### Computed mean nearest-neighbour distance, electron affinity, ionisation energy and band gap of films that contain copper

We calculated the mean nearest-neighbour distance, electron affinity, ionisation energy and band gap of 13 films that contain copper with r2SCAN. The calculations were run in the unnamed code, and the results are collected in the table below.

```
crystal           crystal structure                     film  mean nearest-neighbour distance (Å)  electron affinity (eV)  ionisation energy (eV)  band gap (eV)
CuSbS2(100)                    Pnma                    6.0 Å                               2.3611                   4.769                     5.1          0.290
SrCaCu2P2(11-20)              P-3m1                    6.0 Å                               2.4786                   3.221                     3.9          0.712
Cu2GeSe3(010)                    Cc                   17.9 Å                               2.3750                   4.648                     4.9          0.256
LiCu2F5(001)                   Cmcm                    9.7 Å                               1.8668                   6.995                     7.8          0.805
CuWO4(010)                     P2/c                   16.6 Å                               1.8481                   7.286                     7.7          0.381
ScGaCu2O4(11-20)              P-3m1                    7.7 Å                               1.8696                   3.098                     4.3          1.224
Cu2SiTe3(100)                  Imm2                    4.2 Å                               2.4673                   3.873                     4.7          0.873
Cu2O(111)                     Pn-3m                   12.2 Å                               1.8332                   4.077                     4.7          0.668
CaCu2O3(100)                   Pmmn                    8.1 Å                               1.9140                   3.837                     4.3          0.471
BaSrCu2O3(100)                    –  13 Å, Sr at the surface                               1.9672                   1.984                     3.9          1.933
CuGeAsSe(11-20)                 R3m                    3.9 Å                               2.3370                   4.200                     5.3          1.126
Cu2SiS3(100)                 Cmc2_1                    5.4 Å                               2.1562                   3.578                     5.3          1.692
SrCu2SiS4(100)                I-42m                    9.2 Å                               2.2795                   3.368                     5.0          1.651
```

Broadly, the ionisation energy follows the electron affinity: a larger electron affinity mostly goes with a higher ionisation energy. Compare Cu2GeSe3(010) with Cu2SiS3(100): the electron affinity of Cu2GeSe3(010) is larger (4.648 eV against 3.578 eV), while its ionisation energy is lower (4.9 eV against 5.3 eV). This runs against the tendency. Averaged over the 3 crystals that contain strontium, the ionisation energy is 4.3 eV, compared with 5.4 eV for the rest.